Table of mean nearest-neighbour distance and surface energy for films that contain aluminium

The table below gives the mean nearest-neighbour distance and surface energy of 9 films that contain aluminium, calculated with PET-OMAD-S in UPET.

```
crystal         crystal structure    film  mean nearest-neighbour distance (Å)  surface energy (J/m²)
AlN(10-10)               wurtzite  13.6 Å                                 1.85                    2.3
TaAlO4(110)                I4_1md   9.2 Å                                 1.87                    1.3
AlInSbN(11-20)               P3m1   5.8 Å                                 2.10                    0.4
Al5SbAs3P(010)                 Cm   4.1 Å                                 2.39                    0.7
AlGa4As5(100)                Imm2   6.0 Å                                 2.45                    0.7
Al3BiAs2(100)               I-4m2   4.2 Å                                 2.46                    0.5
NbAl3(100)                 I4/mmm   3.8 Å                                 2.63                    2.0
AlGa(100)                    C2/m  14.2 Å                                 2.82                    0.7
Zr3Al(0001)              P6_3/mmc  10.0 Å                                 2.96                    1.6
```

The mean nearest-neighbour distance ranges from 1.85 Å for AlN(10-10) to 2.96 Å for Zr3Al(0001). No clear pattern links the surface energy to the mean nearest-neighbour distance in these data.